The table below lists the formation energy and volume per atom of 14 crystals of space group C2/m that contain nitrogen, calculated with PBEsol in VASP 6.6.1. Unlike the other columns, the mean atomic mass comes from the formula alone and not from the calculations.

| crystal | formation energy (eV/atom) | volume per atom (Å³) | mean atomic mass (u) |
|---|---|---|---|
| Zr2HfTi3N6 | −1.9220 | 10.55 | 49.05 |
| ZrWN2O2 | −1.7527 | 13.87 | 55.85 |
| YSc3Al2N6 | −1.6574 | 10.93 | 30.15 |
| Y2Sc4Al3InN10 | −1.4857 | 11.14 | 34.67 |
| YSc2GaN4 | −1.4576 | 11.65 | 38.07 |
| Ti2VCN2 | −1.4196 | 9.19 | 31.12 |
| La5PN4 | −1.3640 | 19.90 | 78.16 |
| TiMoN2 | −1.2028 | 9.62 | 42.96 |
| Nb6CN5 | −1.1406 | 10.60 | 53.29 |
| Nb5C2N3 | −1.0080 | 10.72 | 53.06 |
| YInN2 | −0.8602 | 13.50 | 57.94 |
| Zr2HfSn3N8 | −0.7923 | 13.30 | 59.22 |
| Sc2GaBiN4 | −0.7423 | 12.22 | 53.08 |
| GaIn3N4 | 0.0968 | 11.83 | 58.78 |

The volume per atom and the mean atomic mass tend to rise together: a larger volume per atom usually comes with a higher mean atomic mass. YSc3Al2N6 goes against this trend. Its volume per atom is larger than that of TiMoN2, 10.93 Å³ against 9.62 Å³. Yet its mean atomic mass is lower, 30.15 u against 42.96 u. Among these crystals, La5PN4 has the largest volume per atom, at 19.90 Å³, and Ti2VCN2 the smallest, at 9.19 Å³.

Whether each of these crystals can actually be made is not decided by such calculations, and some exist only on paper.